Point defects in crystals that contain niobium: distance to the site's neighbours and change in volume per atom

What follows are calculated distance to the site's neighbours and change in volume per atom for 18 point defects in crystals that contain niobium. I did the calculations in VASP at the PBEsol level.

| crystal | crystal structure | defect | mean distance to neighbours (Å) | change in volume (%) |
|---|---|---|---|---|
| LaNbO4 | C2/c | Ca-doped, cell of 24 atoms | 2.463 | −1.5 |
| NbCo2 | cubic Laves | V-doped, cell of 24 atoms | 2.739 | −1.1 |
| NbAlMo2 | Ama2 | 25% Ti | 2.891 | −0.8 |
| TaNbN | P3m1 | Mo-doped, cell of 27 atoms | 2.147 | −0.4 |
| TiNbSi4 | C2/m | 16.7% W | 2.663 | −0.4 |
| TaNb3As2P2 | Pmm2 | 25% S | 2.527 | −0.3 |
| NbP | Fdd2 | 5.56% S, +0.75% biaxial strain in the (110) plane | 2.525 | −0.1 |
| Nb3Ge | Pm-3n | As-doped, cell of 32 atoms | 2.844 | −0.1 |
| NbSi2 | P6_222 | 16.7% Ta | 2.694 | −0.1 |
| Hf3NbN4 | C2/m | 8.33% Na | 2.299 | 0.0 |
| Ta3NbC2 | P2/m | 6.25% B | 2.211 | 0.3 |
| Zr2HfNbN4 | P-6m2 | C-doped, cell of 32 atoms | 2.248 | 0.4 |
| Ti3NbSi8 | Amm2 | 3.12% As | 2.615 | 0.6 |
| Y2Nb2SeSN4 | P-6m2 | 8.33% C | 2.163 | 0.6 |
| Ta3Nb2C5 | R-3m | 16.7% Hf | 2.251 | 0.7 |
| TiNbSbO6 | P-1 | 4.17% N | 2.057 | 0.8 |
| NbVMoO8 | Cm | 12.5% F | 2.095 | 1.4 |
| TaNbO5 | P2/m | Zr-doped, cell of 28 atoms | 2.077 | 1.5 |

The change in volume per atom ranges from −1.5 % for Ca-doped LaNbO4 up to 1.5 % for Zr-doped TaNbO5. There is a loose tendency for crystals with a larger distance to the site's neighbours to have a smaller change in volume per atom. Ti3NbSi8 with 3.12% As and Mo-doped TaNbN don't fit the trend. Although Ti3NbSi8 with 3.12% As has the larger distance to the site's neighbours (2.615 Å versus 2.147 Å), its change in volume per atom is larger: 0.6 % against −0.4 %.